# Computed formation energy, volume per atom and band gap of crystals that contain sulfur

This log entry collects the formation energy, volume per atom and band gap of 7 crystals that contain sulfur, calculated at the PBEsol level in VASP 6.6.1.

| crystal | structure | formation energy (eV/atom) | volume per atom (Å³) | band gap (eV) |
|---|---|---|---|---|
| PtGe3S4 | Pmmm | -0.20 | 17.6 | 0.000 |
| LiSiBS4 | I-4 | -0.77 | 18.0 | 2.915 |
| Ta2NbWS8 | P-1 | -0.82 | 19.3 | 0.000 |
| Zn2GaAgS4 | Aem2 | -0.64 | 20.1 | 0.704 |
| Zr2SiGeS8 | Pmmm | -0.81 | 20.7 | 0.000 |
| Pb5S4O | I4/mmm | -0.57 | 24.0 | 0.000 |
| ZnCd4Se3S2 | Imm2 | -0.60 | 25.5 | 0.691 |

Looking down the volume per atom column, the values run from 17.6 Å³ for PtGe3S4 to 25.5 Å³ for ZnCd4Se3S2. No clear relation between band gap and volume per atom shows up in this table.